Results for crystals that contain potassium: elastic constant C44, Young's modulus, elastic constant C11 and formation energy

The table below lists the elastic constant C44, Young's modulus, elastic constant C11 and formation energy of 10 crystals that contain potassium, calculated with r2SCAN in the unnamed plane-wave code.

\begin{tabular}{lrrrrr}
\hline
crystal & structure & C44 (GPa) & Young's modulus (GPa) & C11 (GPa) & formation energy (eV/atom) \\
\hline
K2ZnCdSb2 & P-6m2 & 11.7 & 43.6 & 82.23 & -0.4941 \\
KNaAl2Te4 & I422 & 12.9 & 32.9 & 31.38 & -0.8885 \\
KNa2CuO2 & I4mm & 0.3 & 20.7 & 79.64 & -1.2326 \\
K3NaTe2O8 & P-3m1 & 9.7 & 40.1 & 53.63 & -1.5084 \\
K3NaS2O8 & P-3m1 & 19.6 & 58.4 & 73.35 & -2.0367 \\
K4TaSbO6 & P3 & 2.9 & 38.1 & 87.81 & -2.0389 \\
K4BrCl3 & R-3m & 14.9 & 25.2 & 30.85 & -2.1952 \\
KCl & rock salt & 6.5 & 26.4 & 45.92 & -2.2388 \\
KLaSn2O6 & Fm-3m & 90.5 & 252.2 & 329.16 & -2.2844 \\
K2TaSbO6 & Fm-3m & 111.1 & 322.2 & 419.57 & -2.3427 \\
\hline
\end{tabular}

The elastic constant C11 ranges from 30.85 GPa for K4BrCl3 to 419.57 GPa for K2TaSbO6. On the whole, the Young's modulus is higher where the elastic constant C11 is higher. The trend does not hold everywhere. Compare KNa2CuO2 and KNaAl2Te4, with an elastic constant C11 of 79.64 GPa and 31.38 GPa respectively. Although KNa2CuO2 has the higher elastic constant C11, its Young's modulus of 20.7 GPa is lower than the 32.9 GPa found for KNaAl2Te4. Of the crystals in the table, 6 contain oxygen. Their mean elastic constant C11 is 173.86 GPa, whereas that of the rest is 47.59 GPa.